For 10 crystals that contain bismuth we calculated the mean nearest-neighbour distances with LDA, using VASP. The results are collected in the table below. Unlike the other columns, the mean atomic mass needs no calculation, since the formula alone determines it.

```
crystal    structure  mean nearest-neighbour distance (Å)  mean atomic mass (u)
Zr4Bi5P3          Pm                                 2.78                   125
Tl5Bi3        I4/mcm                                 3.24                   206
BiSb3S6          R3m                                 2.71                    77
ReBiO4          Cmcm                                 1.99                    77
Ag3Bi          P-6m2                                 2.85                   133
InBiSO2         I4mm                                 2.36                    78
YBiCl2O2      P2_1/m                                 2.45                    67
Al2BiP           R3m                                 2.46                    73
LaAl2BiO6      I-42m                                 2.00                    50
GeBiSbS4       I-4m2                                 2.66                    76
```

The table shows a positive tendency between mean nearest-neighbour distance and mean atomic mass. A larger mean nearest-neighbour distance mostly comes with a higher mean atomic mass. When YBiCl2O2 and ReBiO4 are compared, the tendency is reversed: YBiCl2O2 has the larger mean nearest-neighbour distance, 2.45 Å against 1.99 Å, yet its mean atomic mass is lower, 67 u against 77 u. The largest mean nearest-neighbour distance in the table belongs to Tl5Bi3, and the smallest mean nearest-neighbour distance belongs to ReBiO4.